Effective electron mass and band gap across crystals of three elements

This table covers 7 crystals of three elements. It shows effective electron mass and band gap. These were computed with AM05, using ABINIT 10.8.3. The structures used here come from an earlier relaxation with PBE. Unlike the other columns, the mean atomic mass is not computed. The formula gives it.

| crystal | mean atomic mass (u) | electron mass (mₑ) | band gap (eV) |
|---|---|---|---|
| Cs5RbCl6 (P2/m) | 80 | 0.364 | 4.957 |
| Cs5RbBr6 (P2/m) | 102 | 0.326 | 4.166 |
| YAlO3 (I4/mcm) | 33 | 0.663 | 3.672 |
| Cs5RbI6 (P2/m) | 126 | 0.298 | 3.616 |
| ScAlN2 (P3m1) | 25 | 0.301 | 3.096 |
| TiGeO3 (cubic perovskite) | 34 | 0.281 | 1.967 |
| ScInN2 (P3m1) | 47 | 0.201 | 1.389 |

The largest band gap in the table belongs to Cs5RbCl6. The smallest belongs to ScInN2. As a rule, a larger effective electron mass comes with a larger band gap. The rule is not strict. The tendency does not hold for YAlO3 and Cs5RbCl6. The effective electron mass is 0.663 mₑ for YAlO3 and 0.364 mₑ for Cs5RbCl6. The band gap is 3.672 eV for YAlO3 and 4.957 eV for Cs5RbCl6, so smaller for YAlO3. For the 3 crystals that contain rubidium, the mean band gap comes to 4.246 eV. For all other crystals, it comes to 2.531 eV.